**Crystals that contain hafnium: calculated band gaps**

For 15 crystals that contain hafnium, we calculated the band gaps with rev-vdW-DF2, using VASP, and the results are collected in the table below. The crystal structures used here had been relaxed beforehand with a different method, r2SCAN. No calculation is needed for the mean atomic mass, which follows from the formula of each crystal.

| crystal | band gap (eV) | mean atomic mass (u) |
|---|---|---|
| ZrHfO4 (Pc) | 4.0 | 55.62 |
| SrCaHf2O6 (P4/mmm) | 3.7 | 58.07 |
| BaHf2PbO6 (P4/mmm) | 3.5 | 79.75 |
| Zr3HfO8 (Pmmm) | 3.4 | 48.35 |
| SrHf2SnO6 (P4/mmm) | 3.0 | 65.93 |
| Hf3TiO8 (Pmmm) | 1.6 | 59.28 |
| ZrHfGe2O6 (Pmm2) | 1.5 | 51.10 |
| ZrHfSn2O6 (Pmm2) | 1.4 | 60.31 |
| HfTiSiGe (Cmm2) | 0.0 | 81.77 |
| HfAg3 (Cu3Au type) | 0.0 | 125.53 |
| Zr2HfTiSi4 (Pm) | 0.0 | 65.14 |
| HfTi3Nb2N6 (P4/mmm) | 0.0 | 49.33 |
| HfTi3N4 (C2/m) | 0.0 | 47.26 |
| Zr3HfS8 (Pmmm) | 0.0 | 59.05 |
| ZrHfN2 (R-3m) | 0.0 | 74.43 |

The 8 crystals that contain oxygen have a mean band gap of 2.8 eV, while the others average 0.0 eV. The mean atomic mass does not follow the band gap in any evident way across this set.

It should be kept in mind that the calculations say nothing about whether each of these crystals can actually be made, and some are known only on paper.